PBE calculations in VASP supplied the density, formation energy and net spin moment per atom of the 8 crystals of space group Cmmm in the following table.

| crystal | density (g/cm³) | formation energy (eV/atom) | net moment per atom (μB) |
|---|---|---|---|
| Hf4TiCrN6 | 11.2 | −1.540 | 0.243 |
| CrCdO2 | 6.4 | −1.106 | 0.067 |
| CrPS2O2 | 3.8 | −0.779 | 0.509 |
| TaNb2VSe8 | 6.3 | −0.616 | 0.143 |
| LaEuAl8 | 4.0 | −0.326 | 0.696 |
| Mn3Ni4Pd | 8.4 | −0.071 | 1.634 |
| Mn2Fe2N | 7.3 | −0.058 | 1.778 |
| Co3Rh | 9.8 | 0.055 | 1.444 |

On the whole, the net spin moment per atom is larger where the formation energy is higher. CrCdO2 and Hf4TiCrN6 do not fit the pattern. With −1.106 eV/atom, CrCdO2 has a higher formation energy than Hf4TiCrN6 with −1.540 eV/atom, yet the net spin moment per atom of CrCdO2 (0.067 μB) is smaller than that of Hf4TiCrN6 (0.243 μB). A mean net spin moment per atom of 0.273 μB is found for the 3 crystals that contain chromium, and of 1.139 μB for the rest. The largest net spin moment per atom belongs to Mn2Fe2N (1.778 μB) and the smallest to CrCdO2 (0.067 μB). It is usual for PBE to give slightly larger volumes than measurement, and correspondingly slightly lower densities. These results do not indicate which of the crystals can be prepared. Some of them have so far existed only on paper.